**Calculated density, formation energy and volume per atom for crystals of space group P-3m1**

Calculated density, formation energy and volume per atom for 12 crystals of space group P-3m1. Method r2SCAN, program GPAW.

| crystal | density (g/cm³) | formation energy (eV/atom) | volume per atom (Å³) |
|---|---|---|---|
| CsLi3S2 | 1.84 | -1.1694 | 32.724 |
| CaMg2P2 | 2.32 | -1.1481 | 21.595 |
| Mg3SeO2 | 3.99 | -2.1077 | 12.758 |
| Ge3Sn | 5.42 | 0.0563 | 25.783 |
| Y2PTe2S | 5.58 | -0.9740 | 24.625 |
| NaCu4Se4 | 5.60 | -0.3899 | 19.529 |
| Cs3CdPb2F9 | 5.83 | -2.7028 | 20.825 |
| AlGaIn2O4 | 6.61 | -1.9971 | 12.254 |
| TiNb3Al2Ru6 | 9.24 | -0.6827 | 14.779 |
| ZnGa2Pt | 9.53 | -0.3682 | 17.416 |
| Ru2SiGe | 9.63 | -0.4166 | 13.061 |
| TaVC | 10.85 | -0.5980 | 12.441 |

- Where the volume per atom is larger, the density is mostly lower.
- Cs3CdPb2F9 and Mg3SeO2 go against the trend. Volume per atom: 20.825 Å³ and 12.758 Å³. Density: 5.83 g/cm³ and 3.99 g/cm³, so the density of Cs3CdPb2F9 is higher.
- Heavier atoms on average (73.10 u for Cs3CdPb2F9, 30.65 u for Mg3SeO2) outweigh the larger volume per atom of Cs3CdPb2F9, so Cs3CdPb2F9 is the denser of the two.
- Range of volume per atom: from 12.254 Å³ for AlGaIn2O4 to 32.724 Å³ for CsLi3S2.